The table below lists the elastic constant C33, effective electron mass and Debye temperature of 8 crystals that contain oxygen, as calculated with PBE+D3(BJ) in CP2K 2026.2.

```
crystal    structure  C33 (GPa)  electron mass (mₑ)  elastic Debye temperature (K)
GaPO4            I-4         59                0.56                          328.8
CsBiO2          R-3m        115                0.32                          264.7
Al2GaInO6         R3        309                0.30                          674.4
RbBiO2          R-3m        113                0.32                          287.1
ZnSnO3           R32        226                0.16                          419.4
RbKSn2O3        R-3m         57                0.29                          245.2
Mg4ZnO5         I4/m        283                0.31                          803.2
KBiO2           R-3m        108                0.33                          314.1
```

A broad positive relation between Debye temperature and elastic constant C33 is observed: a higher Debye temperature mostly goes with a higher elastic constant C33. A counterexample is GaPO4, whose Debye temperature (328.8 K) is higher than that of CsBiO2 (264.7 K) but whose elastic constant C33 (59 GPa) is lower than the value for CsBiO2 (115 GPa). Descending the group for the exchanged element (KBiO2 108 GPa, RbBiO2 113 GPa, CsBiO2 115 GPa), each step raises the elastic constant C33.